The table collects calculated formation energy, mean nearest-neighbour distance and density of states near the Fermi level for 10 crystals of space group P3m1. The method was PBE, and the program VASP.

| crystal | formation energy (eV/atom) | mean nearest-neighbour distance (Å) | DOS within 0.2 eV of the Fermi level (states/eV per atom) |
|---|---|---|---|
| Ni2BrN | 0.2517 | 1.987 | 1.023 |
| ZrTiMoN3 | -1.1734 | 2.174 | 0.543 |
| Ti2Mo2CN3 | -0.7380 | 2.162 | 0.541 |
| ZrTiWN3 | -1.0902 | 2.172 | 0.481 |
| Al3CoNiCu | -0.4829 | 2.486 | 0.420 |
| ZrTiCrN3 | -1.2651 | 2.143 | 0.400 |
| In2Cu2Bi | 0.1030 | 2.774 | 0.395 |
| HfTa3C2O2 | -1.0202 | 2.261 | 0.389 |
| SiSn2Pb5 | 0.2908 | 2.877 | 0.276 |
| Al3CuIr | -0.5948 | 2.493 | 0.203 |

Crystals with a higher density of states near the Fermi level mostly have a smaller mean nearest-neighbour distance. The tendency has exceptions. One is ZrTiMoN3, which has a higher density of states near the Fermi level than ZrTiCrN3 (0.543 states/eV per atom against 0.400 states/eV per atom) but a mean nearest-neighbour distance of 2.174 Å, larger than the 2.143 Å of ZrTiCrN3.

The calculations leave open whether each of these crystals can be made, and some of them have so far existed only on paper.